**Table of density and band gap, crystals of space group Pm that contain sulfur**

The table below lists the density and band gap of 13 crystals of space group Pm that contain sulfur, calculated with r2SCAN in VASP. The mean atomic mass is not a product of the calculations. It is fixed by the chemical formula.

```
crystal      density (g/cm³)  mean atomic mass (u)  band gap (eV)
Pd2Te2SeS                7.4                 96.51            0.0
TaNbW2S8                 6.7                 74.83            0.0
CdSnPbS3                 6.0                 89.08            0.3
Zr2BiAs3S12              3.2                 55.61            0.9
Cu3AgSb4S8               5.0                 65.13            0.9
ZnPb3SeS3                5.8                107.77            1.2
Y2Tl2S3O                 5.9                 87.34            1.7
Zn5HgS6                  4.9                 59.99            1.8
Mg2ZnCdS2O2              3.9                 40.31            1.9
Zr3TiS2O6                4.6                 40.14            1.9
Ga4SeS3                  4.0                 56.76            2.1
NaAgH2S2                 3.1                 32.83            2.1
Mg3ZnSeS3                2.9                 39.18            3.2
```

Taking the 4 crystals that contain zinc as a group gives a mean band gap of 2.0 eV, compared with 1.1 eV for the rest of the table. On the whole, the band gap is smaller where the density is higher, though the tendency is not strict. Comparing Zn5HgS6 with Zr2BiAs3S12 gives a counterexample. The density is higher for Zn5HgS6 (4.9 g/cm³ against 3.2 g/cm³), while the band gap is larger (1.8 eV against 0.9 eV). Likewise, Y2Tl2S3O does not follow the tendency when set beside Cu3AgSb4S8. Its density is higher (5.9 g/cm³ against 5.0 g/cm³ for Cu3AgSb4S8), and yet its band gap (1.7 eV) is larger than that of Cu3AgSb4S8 (0.9 eV).